Table of minimum optical phonon frequency, maximum zone-centre phonon frequency without LO shift and mean nearest-neighbour distance for crystals that contain arsenic

We calculated minimum optical phonon frequency, maximum zone-centre phonon frequency without LO shift and mean nearest-neighbour distance for 14 crystals that contain arsenic. The method was WC. The program was SIESTA. The results are listed below.

\begin{tabular}{lrrrr}
\hline
crystal & structure & min. optical phonon at Γ (cm⁻¹) & max. phonon at Γ, no LO shift (cm⁻¹) & mean nearest-neighbour distance (Å) \\
\hline
NaAuAs & P6\_3/mmc & 34 & 203.90 & 2.76 \\
GaAs & wurtzite & 54 & 268.11 & 2.46 \\
Al2AgAsSe2 & I-4m2 & 37 & 399.16 & 2.48 \\
Ga4SbAs3 & Amm2 & 47 & 259.16 & 2.49 \\
RuAs2 & Pnnm & 127 & 301.41 & 2.45 \\
B2SbAs & P3m1 & 105 & 661.73 & 2.14 \\
GaInAs2 & R3m & 47 & 249.47 & 2.52 \\
AlIn2SbAs2 & Imm2 & 51 & 337.28 & 2.57 \\
BaHg2As2 & I4/mmm & 49 & 158.03 & 2.94 \\
Li4AsH & I4\_1/a & 69 & 956.43 & 1.97 \\
CuAsS2 & P3m1 & 57 & 357.88 & 2.32 \\
GaInSbAs & Pmm2 & 47 & 226.40 & 2.60 \\
MgGa2As2 & R-3m & 71 & 273.56 & 2.56 \\
PdAs2 & Pa-3 & 89 & 259.68 & 2.48 \\
\hline
\end{tabular}

A larger mean nearest-neighbour distance tends to go with a lower maximum zone-centre phonon frequency without LO shift. Compare AlIn2SbAs2 with PdAs2. The mean nearest-neighbour distance of AlIn2SbAs2, 2.57 Å, is larger than the 2.48 Å of PdAs2. The maximum zone-centre phonon frequency without LO shift of AlIn2SbAs2, 337.28 cm⁻¹, is higher than the 259.68 cm⁻¹ of PdAs2. This goes against the tendency. The mean nearest-neighbour distance ranges from 1.97 Å for Li4AsH to 2.94 Å for BaHg2As2.

Whether all of these crystals can be made is not shown by these calculations. Some have never been made.